The following values of the effective electron mass and band gap refer to 8 crystals that contain lithium and were obtained from LAK calculations performed with VASP 6.6.1. The calculations start from structures that had already been relaxed at the PBEsol level. Unlike the other columns, the mean atomic mass is obtained from the formula alone and not from the calculations.

```
crystal       structure  electron mass (mₑ)  mean atomic mass (u)  band gap (eV)
LiLu4GaS8         F-43m               0.336                    74           1.31
Li2O       antifluorite               0.521                    10           5.98
Li4NF            I4_1/a               0.521                    10           2.75
LiNbS3             C2/m               0.563                    39           0.83
Li2TaNbO6           R-3               0.666                    38           3.48
NaLi7O4              Cm               0.725                    11           5.32
Li2TaNbO6            C2               1.656                    38           4.34
LiAgSe3C             Cc               1.821                    61           1.11
```

- Of all entries, the band gap is largest for Li2O and smallest for LiNbS3, the values being 5.98 eV and 0.83 eV respectively.
- In general, a larger band gap goes together with a lower mean atomic mass in this set, although the relation is not strict.
- LiLu4GaS8 and LiNbS3 illustrate that the relation is not strict: LiLu4GaS8 has the larger band gap of the two (1.31 eV against 0.83 eV), yet the higher mean atomic mass (74 u against 39 u).
- Of the crystals listed, 4 contain oxygen. Their band gap averages 4.78 eV, while the remaining crystals average 1.50 eV.

Calculations of this kind do not establish whether all of these crystals can be made, and some of them exist only on paper.